Below are 8 single layers. Their work function and net spin moment per atom come from PBE calculations run in SIESTA 5.4.2. All structures used here come from an earlier relaxation with PBEsol.

| crystal | work function (eV) | net moment per atom (μB) |
|---|---|---|
| VPd5Br2 | 4.6 | 0.1 |
| CoPd5Br2 | 4.8 | 0.5 |
| NiPd5Br2 | 4.8 | 0.4 |
| CrTe2 | 5.1 | 0.8 |
| VClO | 5.1 | 0.7 |
| Zr3VS8 | 5.7 | 0.1 |
| Hf3VS8 | 5.8 | 0.1 |
| CrRuCl6 | 5.8 | 0.5 |

The work functions do not follow the net spin moments per atom in any clear way in these data.